### Formation energy and degree of spin polarisation near the Fermi level for a set of crystals of space group Fm-3m

For 11 crystals of space group Fm-3m, the formation energy and degree of spin polarisation near the Fermi level were calculated with PBEsol, using VASP, and are given below.

```
crystal    formation energy (eV/atom)  degree of spin polarisation (%)
Ca2CuWO6                      -2.2310                             91.8
KVTl2F6                       -2.4069                            100.0
SrRu2PbO6                     -1.4512                             14.9
SrMn2PbO6                     -1.9196                             96.7
K2MnCuF6                      -2.3731                            100.0
La2TiVO6                      -3.1863                             25.2
CoW3                           0.2487                             14.0
SrRu2SnO6                     -1.4130                             10.2
Sr2MgOsO6                     -2.3165                             47.0
KNa2VF6                       -2.6700                            100.0
Sr2FeMoS6                     -0.9416                              1.2
```

In most cases, a higher degree of spin polarisation near the Fermi level went with a lower formation energy. SrMn2PbO6 and La2TiVO6 went against this. With a degree of spin polarisation near the Fermi level of 96.7 %, SrMn2PbO6 exceeded La2TiVO6, at 25.2 %, yet the formation energy of SrMn2PbO6 was -1.9196 eV/atom and thus higher than the -3.1863 eV/atom of La2TiVO6. A mean degree of spin polarisation near the Fermi level of 100.0 % was found for the 3 crystals that contain fluorine, compared with 37.6 % for the remaining ones.